Volumes per atom for a set of crystals of space group I4/mmm

Below are the volumes per atom of 10 crystals of space group I4/mmm. They come from r2SCAN calculations in VASP. The column for mean atomic mass is derived from the formula rather than calculated.

| crystal | mean atomic mass (u) | volume per atom (Å³) |
|---|---|---|
| Sn5Te4 | 123 | 35.0 |
| TaW2N3 | 98 | 10.8 |
| W2Mo | 155 | 15.7 |
| Na3ScBr4F2 | 47 | 35.0 |
| Lu5YAl2N2 | 105 | 20.1 |
| Ge3SeS2 | 60 | 20.5 |
| SrCu2P2 | 55 | 16.6 |
| MgAl2O4 | 20 | 9.8 |
| Mg4CBr4 | 48 | 19.9 |
| Zr2MoN3 | 53 | 11.5 |

Lu5YAl2N2 and Mg4CBr4 nearly match in volume per atom: 20.1 Å³ against 19.9 Å³. In mean atomic mass they do not: 105 u against 48 u. Volume per atom and mean atomic mass vary without a clear pattern across the table.